# Bulk modulus, Young's modulus and mean nearest-neighbour distance of crystals that contain selenium

Below are 6 crystals that contain selenium. Their bulk modulus, Young's modulus and mean nearest-neighbour distance were calculated with PBE+D3(BJ). The program was GPAW 26.7.0.

```
crystal,structure,bulk modulus (GPa),Young's modulus (GPa),mean nearest-neighbour distance (Å)
BiSbTe2Se,R3m,39.5,62,2.9874
ZrSnSe4,P-3m1,35.7,56,2.7017
HfSe2,P6_3/mmc,40.9,49,2.6871
Hf4TeSe6S,P3m1,34.8,62,2.6357
Al4Se3S,P3m1,31.6,47,2.4192
Cu2WSe2S2,Fmm2,32.3,54,2.2977
```

- The largest mean nearest-neighbour distance in the table belongs to BiSbTe2Se, at 2.9874 Å. The smallest belongs to Cu2WSe2S2, at 2.2977 Å.
- Crystals with a larger mean nearest-neighbour distance mostly have a higher bulk modulus as well.
- Not every pair follows the trend. For BiSbTe2Se, the mean nearest-neighbour distance is 2.9874 Å and the bulk modulus is 39.5 GPa. For HfSe2, they are 2.6871 Å and 40.9 GPa. So BiSbTe2Se has the larger mean nearest-neighbour distance but the lower bulk modulus.